**Calculated maximum atomic spin moment and maximum gap near the Fermi level of point defects in crystals that contain indium**

Calculated values of maximum atomic spin moment and maximum gap near the Fermi level for 6 point defects in crystals that contain indium are collected in the table. The calculations used r2SCAN in the unnamed code. All structures come from an earlier relaxation with PBEsol, a different method.

| crystal | crystal structure | defect | max. spin moment of an atom (μB) | max. gap near the Fermi level (eV) |
|---|---|---|---|---|
| Al3InAs3P | Pm | P interstitial, cell of 33 atoms | 0.1 | 0.73 |
| In2SeS | – | Sb-doped, sheet, cell of 32 atoms | 0.2 | 1.44 |
| ScInCu2O4 | P-3m1 | In vacancy, −1% biaxial strain in the (0001) plane, cell of 31 atoms | 0.3 | 1.70 |
| Al2GaIn3N6 | Cm | C-doped, cell of 48 atoms | 0.3 | 0.47 |
| ScGaIn2O6 | R3 | Sc vacancy, cell of 39 atoms | 0.5 | 2.51 |
| GaIn3P4 | Amm2 | Fe-doped, cell of 32 atoms | 3.4 | 0.24 |

The maximum atomic spin moment is largest for Fe-doped GaIn3P4 (3.4 μB) and smallest for the P interstitial in Al3InAs3P (0.1 μB). No clear link between the maximum gap near the Fermi level and the maximum atomic spin moment can be seen here. A mean maximum atomic spin moment of 1.4 μB belongs to the 3 crystals that contain gallium. For the remaining crystals it is 0.2 μB.